## Lattice parameter a and density of states near the Fermi level of crystals with the cubic Laves structure

Calculated with vdW-DF-cx in SIESTA: lattice parameter a and density of states near the Fermi level of 14 crystals with the cubic Laves structure. Mean atomic masses come from the formulas, not from the calculations.

\begin{tabular}{lrrr}
\hline
crystal & a (Å) & DOS within 0.2 eV of the Fermi level (states/eV per atom) & mean atomic mass (u) \\
\hline
HfHg2 & 7.893 & 1.10 & 193 \\
ZrTa2 & 7.804 & 1.92 & 151 \\
NaAu2 & 7.878 & 0.23 & 139 \\
HfCd2 & 7.866 & 1.25 & 134 \\
HfZn2 & 7.226 & 1.15 & 103 \\
HfNi2 & 6.852 & 0.65 & 99 \\
CaPd2 & 7.609 & 0.54 & 84 \\
NaAg2 & 7.892 & 0.27 & 80 \\
ZrNi2 & 6.887 & 1.02 & 70 \\
LaAl2 & 8.097 & 0.65 & 64 \\
CaNi2 & 7.059 & 0.87 & 52 \\
SrAl2 & 8.225 & 0.49 & 47 \\
ScAl2 & 7.564 & 0.60 & 33 \\
CaLi2 & 8.746 & 0.85 & 18 \\
\hline
\end{tabular}

In this table, lattice parameter a and density of states near the Fermi level show no clear relation. The lattice parameter a ranges from 6.852 Å for HfNi2 to 8.746 Å for CaLi2.